Computed minimum optical phonon frequency, density and mean nearest-neighbour distance of crystals that contain cerium

For 15 crystals that contain cerium, the table gives the minimum optical phonon frequency, density and mean nearest-neighbour distance. These values come from calculations with MACE-MPA-0, carried out in MACE. The column for mean atomic mass is determined by the formula alone, not by the calculations.

| crystal | structure | min. optical phonon at Γ (cm⁻¹) | density (g/cm³) | mean atomic mass (u) | mean nearest-neighbour distance (Å) |
|---|---|---|---|---|---|
| Li2CeYSe4 | C2/m | 64.7 | 4.759 | 69.85 | 2.80 |
| CeGdCuO4 | Cmcm | −129.6 | 7.632 | 60.70 | 2.18 |
| CeSO | half-Heusler | −87.0 | 5.542 | 62.73 | 2.64 |
| CeNi4Sn | Cmmm | 60.3 | 8.782 | 82.27 | 2.54 |
| CeTi2Sn2Sb | P4mm | 34.2 | 6.452 | 99.17 | 2.97 |
| CeSeO | half-Heusler | −136.5 | 6.063 | 78.36 | 2.75 |
| LaCeO3 | P3m1 | 83.2 | 6.832 | 65.41 | 2.41 |
| CeAsP | P4/nmm | −73.7 | 6.321 | 82.01 | 2.82 |
| CeNi4Pb | Cmmm | 31.2 | 9.924 | 97.02 | 2.55 |
| CeY2H9 | P-3m1 | 73.1 | 4.991 | 27.25 | 2.22 |
| CeTi2Si2Sb | P4mm | 66.7 | 5.606 | 68.96 | 2.74 |
| CeLuO3 | P3m1 | 88.4 | 8.531 | 72.62 | 2.27 |
| CeCu2BiSe2O2 | P4mm | 45.6 | 7.784 | 83.27 | 2.43 |
| Ce2AlRuO6 | P4/mmm | −223.6 | 7.238 | 50.43 | 2.05 |
| Ce2ZrCoO6 | Fm-3m | −255.6 | 6.652 | 52.64 | 2.16 |

In this set, the mean atomic mass does not follow the minimum optical phonon frequency in any recognisable way. The highest minimum optical phonon frequency in the table belongs to CeLuO3, at 88.4 cm⁻¹, and the lowest to Ce2ZrCoO6, at −255.6 cm⁻¹. One point about the table: negative values are the usual way of writing imaginary frequencies, and their presence means the structure is not stable in this form.